Calculated effective hole mass and band gap of crystals that contain yttrium

The table lists the calculated effective hole mass and band gap of 12 crystals that contain yttrium. All values were obtained with SCAN in VASP. The crystal structures were relaxed beforehand with r2SCAN.

| crystal | structure | hole mass (mₑ) | band gap (eV) |
|---|---|---|---|
| Y2TaNbO8 | P2 | 1.82 | 4.0 |
| LaYNb2O8 | P2 | 1.98 | 3.8 |
| YSc2N3 | P2/m | 0.36 | 0.4 |
| Y2Sc2AlN5 | C2/m | 0.42 | 0.7 |
| LuYTa2O8 | P2 | 1.97 | 4.5 |
| YSc2N3 | P2_1/m | 0.36 | 0.4 |
| LaYSc2O6 | P4/mmm | 0.73 | 3.0 |
| YSc4N5 | R-3m | 0.35 | 0.3 |
| YScN2 | P4/nmm | 0.37 | 0.5 |
| YSc2AlN4 | C2/m | 0.42 | 0.8 |
| LuYO3 | P3m1 | 0.96 | 4.7 |
| YScAl4N6 | Cm | 0.50 | 1.8 |

LuYO3 shows the largest band gap in the table, 4.7 eV. The smallest band gap, 0.3 eV, belongs to YSc4N5. Ordering the crystals by effective hole mass shows that the band gap is generally larger where the effective hole mass is larger. LaYNb2O8 and LuYO3 depart from this tendency. The effective hole mass of LaYNb2O8 is larger (1.98 mₑ against 0.96 mₑ), but its band gap is smaller (3.8 eV against 4.7 eV). The mean band gap is 4.0 eV among the 5 crystals that contain oxygen and 0.7 eV among the others.